**Density and volume per atom of crystals of space group P4/nmm that contain oxygen**

The values in the following table, the density and volume per atom of 10 crystals of space group P4/nmm that contain oxygen, were obtained from PBE calculations in VASP 6.6.1. The mean atomic mass in the table is not a result of the calculations but follows directly from the formula.

```
crystal  density (g/cm³)  mean atomic mass (u)  volume per atom (Å³)
AlO                 2.75                  21.5                  13.0
MgZn4O              5.99                  50.3                  13.9
WO3                 6.72                  58.0                  14.3
TaOF               11.95                  72.0                  10.0
HfAlO               8.64                  73.8                  14.2
LaRuAsO             7.46                  82.7                  18.4
TaO                14.00                  98.5                  11.7
Zr2PbO              8.77                 101.4                  19.2
LaTaO               9.98                 112.0                  18.6
La2Ta2O             8.47                 131.1                  25.7
```

Among these crystals, TaOF has the smallest volume per atom, 10.0 Å³, and La2Ta2O the largest, 25.7 Å³. The mean atomic mass and the volume per atom largely go together: a higher mean atomic mass usually comes with a larger volume per atom. One exception is TaO, which has a higher mean atomic mass than WO3 (98.5 u against 58.0 u) but a smaller volume per atom (11.7 Å³ against 14.3 Å³). If we separate the 3 crystals that contain lanthanum from the rest, their mean volume per atom is 20.9 Å³, compared with 13.8 Å³ for the rest.